For 10 crystals of space group P3m1, we calculated the effective hole mass and volume per atom with PBEsol, using SIESTA. The results are collected in the table that follows.

| crystal | hole mass (mₑ) | volume per atom (Å³) |
|---|---|---|
| Al2GaSb3 | 0.110 | 29.329 |
| AgAuI2 | 0.188 | 34.058 |
| Al2SbAs | 0.233 | 26.235 |
| Zn3HgSe2S2 | 0.273 | 22.188 |
| AlInP2 | 0.296 | 23.151 |
| ScAgS2 | 0.429 | 20.064 |
| InB2N3 | 0.502 | 8.798 |
| ZrHfTiPb3O9 | 0.609 | 13.595 |
| Ba3SrTaNbO9 | 1.681 | 15.420 |
| LaScO3 | 1.957 | 13.607 |

No crystal here exceeds AgAuI2 in volume per atom, which reaches 34.058 Å³, and none falls below InB2N3, at 8.798 Å³. On the whole, the volume per atom and the effective hole mass move in opposite directions: where the volume per atom is larger, the effective hole mass is usually smaller. The tendency does not hold everywhere. Compared with InB2N3, Ba3SrTaNbO9 has a larger volume per atom (15.420 Å³ against 8.798 Å³) but a larger effective hole mass (1.681 mₑ against 0.502 mₑ). Compare ZrHfTiPb3O9 and LaScO3. Their volume per atom hardly differs, at 13.595 Å³ and 13.607 Å³, while their effective hole mass is clearly apart, at 0.609 mₑ and 1.957 mₑ. The 3 crystals that contain oxygen have a mean volume per atom of 14.207 Å³, while the rest average 23.403 Å³.

Whether every crystal listed here can actually be made is a question these calculations do not answer, and some of them have so far existed only in theory.